**Crystals that contain lithium: mean nearest-neighbour distance and band gap**

For 18 crystals that contain lithium, the mean nearest-neighbour distance and band gap were calculated with PBEsol using Quantum ESPRESSO 7.5. The results are given below.

| crystal | mean nearest-neighbour distance (Å) | band gap (eV) |
|---|---|---|
| Na2LiAlH6 (Fm-3m) | 1.929 | 2.5 |
| SrLiP (P-62m) | 2.864 | 1.2 |
| LiBF4 (P-43m) | 1.505 | 8.5 |
| BaLiCuO2 (Imma) | 1.976 | 2.0 |
| Li2TiO3 (C2/c) | 1.980 | 2.5 |
| NaLiZrMoO6 (R3) | 1.966 | 2.4 |
| Li2FeP2S6 (P312) | 2.183 | 0.0 |
| NaLiTi4O8 (F-43m) | 2.005 | 0.0 |
| Li3AlN2 (I4_1/amd) | 1.882 | 0.5 |
| LiInAg6S4 (I222) | 2.412 | 1.1 |
| LiNbO3 (C2/c) | 1.942 | 3.6 |
| LiHF2 (I4/mcm) | 1.416 | 7.9 |
| LiLaSn2O6 (I-42m) | 2.128 | 2.2 |
| LiPb (Fd-3m) | 3.173 | 0.0 |
| LiMoO2 (R-3m) | 2.062 | 0.0 |
| Li2NbSbO6 (P4/mmm) | 2.115 | 1.2 |
| LiAl2AuPd4 (R-3m) | 2.551 | 0.0 |
| Li6PBrO5 (F-43m) | 1.860 | 5.3 |

As a rule, though with exceptions, the crystals with a larger mean nearest-neighbour distance have a smaller band gap. The tendency does not hold for SrLiP and NaLiTi4O8. The mean nearest-neighbour distance of SrLiP is larger, 2.864 Å against 2.005 Å, but its band gap, 1.2 eV, is larger than that of NaLiTi4O8, 0.0 eV. Li3AlN2 and Li6PBrO5 match closely in mean nearest-neighbour distance (1.882 Å, 1.860 Å) but not in band gap (0.5 eV, 5.3 eV). At 3.173 Å, the mean nearest-neighbour distance of LiPb is the largest in the set. That of LiHF2, 1.416 Å, is the smallest.